This table gives calculated mean nearest-neighbour distance and shear modulus for 9 crystals of space group Amm2. All values come from MACE-MPA-0 calculations that we run in MACE 0.3.16.

| crystal | mean nearest-neighbour distance (Å) | shear modulus (GPa) |
|---|---|---|
| Fe2CoMo3B3 | 2.219 | 119.6 |
| Sc3Hf3FeTe2 | 2.780 | 36.6 |
| TaNbW | 2.801 | 62.0 |
| Zr3CoPd2Ge3 | 2.587 | 73.8 |
| W2Si3Ge | 2.614 | 179.4 |
| Au4SiGeSb4 | 2.634 | 9.0 |
| Zr4MnAl7 | 2.729 | 70.5 |
| Fe2CoPd | 2.549 | 54.4 |
| Al2In4B2Sb3As5 | 2.403 | 19.4 |

Sorting the crystals by mean nearest-neighbour distance does not bring the shear modulus into any clear order. Of all the crystals here, W2Si3Ge shows the highest shear modulus, at 179.4 GPa, while Au4SiGeSb4 shows the lowest shear modulus, at 9.0 GPa.